We calculated the distance to the site's neighbours and change in volume per atom of 9 point defects in crystals that contain sulfur with PET-OMat-S, using UPET 0.3.1, and the results are listed below.

<table>
<tr><th>crystal</th><th>crystal structure</th><th>defect</th><th>mean distance to neighbours (Å)</th><th>change in volume (%)</th></tr>
<tr><td>Cd3TeSeS</td><td>P3m1</td><td>25% P</td><td>2.62</td><td>-2.517</td></tr>
<tr><td>Cd2SO</td><td>Cmmm</td><td>N-doped, +0.5% biaxial strain in the (110) plane, cell of 32 atoms</td><td>2.36</td><td>-1.764</td></tr>
<tr><td>Cd4TeSe2S</td><td>Pmm2</td><td>25% P</td><td>2.52</td><td>-1.390</td></tr>
<tr><td>Zn5SeS4</td><td>R3m</td><td>5% Li</td><td>2.40</td><td>-0.203</td></tr>
<tr><td>Ge2Se3S</td><td>C2</td><td>Br-doped, +2% biaxial strain in the (100) plane, cell of 36 atoms</td><td>2.59</td><td>0.699</td></tr>
<tr><td>Zn2CdSeS2</td><td>Cm</td><td>12.5% P</td><td>2.38</td><td>0.837</td></tr>
<tr><td>MgZn4S5</td><td>R3m</td><td>6.67% P</td><td>2.41</td><td>0.850</td></tr>
<tr><td>ZnS</td><td>P6_3mc</td><td>Br-doped, cell of 48 atoms</td><td>2.70</td><td>1.264</td></tr>
<tr><td>ZnCo2S4</td><td>spinel</td><td>Ti-doped, cell of 28 atoms</td><td>2.44</td><td>1.603</td></tr>
</table>

The change in volume per atom ranges from -2.517 % for Cd3TeSeS with 25% P up to 1.603 % for Ti-doped ZnCo2S4. In this table there is no clear relation between distance to the site's neighbours and change in volume per atom. Crystals that contain zinc (5 of them) have a mean change in volume per atom of 0.870 %, whereas the other crystals average -1.243 %.